Calculated densities of states near the Fermi level, crystals of three elements

I computed densities of states near the Fermi level for 11 crystals of three elements with WC, using SIESTA. The results are in the table. Structural relaxation was done separately, with PBE. The mean atomic mass is not a calculated result. It follows from the formula.

```
crystal,structure,mean atomic mass (u),DOS within 0.2 eV of the Fermi level (states/eV per atom)
TiNbO4,Cmmm,34.13,0.589
VCrH,Cm,34.65,0.602
LiNi3C,Pm-3m,39.01,1.002
Zr2TiC3,P-3m1,44.39,0.155
SrCuO2,Cmcm,45.79,0.174
NbCrN,P4/nmm,52.97,0.390
TiTaSi4,F222,56.86,0.263
Co3Cu5Ru2,P-6m2,69.67,0.833
HfCo2Si2,I4/mmm,70.51,0.535
Ta4WC5,R-3m,96.77,0.348
NaYBi,I4/mmm,106.96,0.450
```

I find no clear relation between the mean atomic mass and the density of states near the Fermi level in this table. Of all entries, LiNi3C has the highest density of states near the Fermi level (1.002 states/eV per atom) and Zr2TiC3 the lowest (0.155 states/eV per atom).